Here I have collected distance to the site's neighbours, substitution energy and maximum gap near the Fermi level for 15 point defects in crystals that contain potassium. All values were calculated with r2SCAN, using the unnamed code.

\begin{tabular}{lrrrrr}
\hline
crystal & crystal structure & defect & mean distance to neighbours (Å) & substitution energy (eV) & max. gap near the Fermi level (eV) \\
\hline
K6Si2O7 & P2\_1/c & Cl-doped, cell of 30 atoms & 2.36 & 4.0 & 3.7 \\
KPd2O3 & R-3m & Sr-doped, cell of 48 atoms & 2.57 & -1.9 & 0.2 \\
KNaMg2F6 & P4/mmm & Rb-doped, cell of 40 atoms & 2.85 & 0.2 & 7.6 \\
K2NbSbO6 & Pmm2 & Na-doped, cell of 40 atoms & 2.79 & 0.2 & 1.4 \\
K2Na3Br5 & I4/mmm & Rb-doped, cell of 50 atoms & 3.28 & 0.2 & 4.8 \\
K3I2Cl & P-3m1 & Te-doped, cell of 24 atoms & 3.54 & 2.7 & 3.3 \\
KClO3 & P2\_1/m & F-doped, cell of 40 atoms & 2.04 & 3.5 & 2.5 \\
K3NaSe2O8 & P-3m1 & V-doped, cell of 42 atoms & 1.71 & -3.9 & 4.4 \\
KCaCO3F & P-6m2 & Ba-doped, cell of 28 atoms & 2.76 & 0.8 & 4.7 \\
KMgP & Cmme & Ca-doped, −4.5\% biaxial strain in the (110) plane, cell of 24 atoms & 3.43 & 0.9 & 2.1 \\
KNa2AsO4 & I-42m & Sn-doped, cell of 32 atoms & 1.95 & 3.7 & 3.8 \\
KZnF3 & cubic perovskite & Cu-doped, cell of 40 atoms & 2.02 & 2.7 & 2.9 \\
KNbO3 & Amm2 & Ba-doped, cell of 30 atoms & 2.82 & -2.1 & 2.1 \\
KZn2BBr2O3 & R32 & S-doped, cell of 36 atoms & 1.86 & 2.9 & 4.0 \\
K2PtC2 & P-3m1 & N-doped, cell of 30 atoms & 1.21 & -0.6 & 0.9 \\
\hline
\end{tabular}

Cl-doped K6Si2O7 has the highest substitution energy here, at 4.0 eV, and V-doped K3NaSe2O8 the lowest, at -3.9 eV. Maximum gap near the Fermi level and substitution energy do not appear to be connected in any clear way here.